Minimum direct gap and ionisation energy for a set of sheets that contain tellurium

Using VASP 6.6.1 with r2SCAN+D3(BJ), we calculated the minimum direct gap and ionisation energy of 9 sheets that contain tellurium. The results are tabulated here.

\begin{tabular}{lrrr}
\hline
crystal & form & minimum direct gap (eV) & ionisation energy (eV) \\
\hline
Sb4Te5Se & 3 layers & 0.440 & 4.79 \\
TiGeTe6 & 2 layers & 0.517 & 4.89 \\
Hf2TeSeS2 & 2 layers & 0.381 & 5.17 \\
Bi2Te2Se & 3 layers & 0.710 & 5.28 \\
Bi2Te2S & parallel, Te over S & 0.946 & 5.42 \\
Mo2TeS3 & single layer & 1.618 & 5.58 \\
ScSiTe3 & single layer & 1.304 & 5.63 \\
Ga2In4TeSe5 & single layer & 1.522 & 5.74 \\
Bi2TeSe2 & 2 layers & 1.098 & 5.83 \\
\hline
\end{tabular}

With 5.83 eV, the ionisation energy of Bi2TeSe2 is the highest in the set. At the other end, Sb4Te5Se has 4.79 eV. The data show a tendency for minimum direct gap to be larger where ionisation energy is higher. Compared with Mo2TeS3, Bi2TeSe2 has a higher ionisation energy (5.83 eV versus 5.58 eV) and yet a smaller minimum direct gap (1.098 eV versus 1.618 eV).